**Work function and density of states near the Fermi level: values for films with (11-20) faces**

This table collects calculated work function and density of states near the Fermi level for 9 films with (11-20) faces. All values come from WC calculations carried out in SIESTA 5.4.2. The crystal structures had previously been relaxed with PBEsol.

\begin{tabular}{lrrrr}
\hline
crystal & crystal structure & film & work function (eV) & DOS within 0.2 eV of the Fermi level (states/eV per atom) \\
\hline
NbVC(11-20) & P3m1 & 4.5 Å & 3.174 & 0.9 \\
YSi2(11-20) & P6/mmm & 4.1 Å & 4.147 & 0.8 \\
Mn2BiAs(11-20) & P-6m2 & 7.6 Å & 4.276 & 0.6 \\
VN(11-20) & WC type & 9.5 Å & 3.853 & 0.5 \\
Ga3InC3(11-20) & P-6m2 & 5.2 Å & 4.226 & 0.4 \\
TaNbC2(11-20) & R-3m & 6.3 Å & 3.992 & 0.4 \\
TiTaC2(11-20) & R-3m & 9.3 Å & 3.837 & 0.4 \\
CrCdSe2(11-20) & R3m & 8.3 Å & 4.937 & 0.2 \\
MnZnO2(11-20) & P-6m2 & 7.1 Å & 3.189 & 0.1 \\
\hline
\end{tabular}

Sorting the crystals by density of states near the Fermi level leaves the work function without any clear pattern.